Set: 14 crystals of four elements. Quantities: reflectances at 589 nm. Source: G0W0+BSE calculations in VASP. Before these calculations, the geometries were relaxed with r2SCAN. The mean atomic mass was not computed in these runs. It is set by the composition.

```json
[
  {"crystal": "Li8GeSnO8", "structure": "Amm2", "reflectance at 589 nm (%)": 8, "mean atomic mass (u)": 21},
  {"crystal": "Ca2ZrTiO6", "structure": "P4/mmm", "reflectance at 589 nm (%)": 14, "mean atomic mass (u)": 32},
  {"crystal": "LaScAl2O6", "structure": "P-3m1", "reflectance at 589 nm (%)": 12, "mean atomic mass (u)": 33},
  {"crystal": "SrCaZr2O6", "structure": "P4/mmm", "reflectance at 589 nm (%)": 12, "mean atomic mass (u)": 41},
  {"crystal": "Sr2ZrTiO6", "structure": "P4/mmm", "reflectance at 589 nm (%)": 15, "mean atomic mass (u)": 41},
  {"crystal": "SrCaSn2O6", "structure": "P4/mmm", "reflectance at 589 nm (%)": 11, "mean atomic mass (u)": 46},
  {"crystal": "La2AlGaO6", "structure": "R-3", "reflectance at 589 nm (%)": 13, "mean atomic mass (u)": 47},
  {"crystal": "Ba2ZrTiO6", "structure": "P4/mmm", "reflectance at 589 nm (%)": 16, "mean atomic mass (u)": 51},
  {"crystal": "La2AlInO6", "structure": "R-3", "reflectance at 589 nm (%)": 13, "mean atomic mass (u)": 52},
  {"crystal": "Ba2HfTiO6", "structure": "P4/mmm", "reflectance at 589 nm (%)": 16, "mean atomic mass (u)": 60},
  {"crystal": "Ba2ZrHfO6", "structure": "P4/mmm", "reflectance at 589 nm (%)": 13, "mean atomic mass (u)": 64},
  {"crystal": "TaAlPb2O6", "structure": "P4/mmm", "reflectance at 589 nm (%)": 19, "mean atomic mass (u)": 72},
  {"crystal": "ZrSnPb2O6", "structure": "P4/mmm", "reflectance at 589 nm (%)": 21, "mean atomic mass (u)": 72},
  {"crystal": "HfSnPb2O6", "structure": "P4/mmm", "reflectance at 589 nm (%)": 20, "mean atomic mass (u)": 81}
]
```

- In most cases, where the reflectance at 589 nm is higher, the mean atomic mass is higher.
- Compare Ca2ZrTiO6 and SrCaSn2O6. Ca2ZrTiO6 has the higher reflectance at 589 nm, 14 % against 11 %. Its mean atomic mass, 32 u, is still lower than the 46 u of SrCaSn2O6.
- One element changes down a group: Ca2ZrTiO6 14 %, Sr2ZrTiO6 15 %, Ba2ZrTiO6 16 %. The reflectance at 589 nm rises at each step.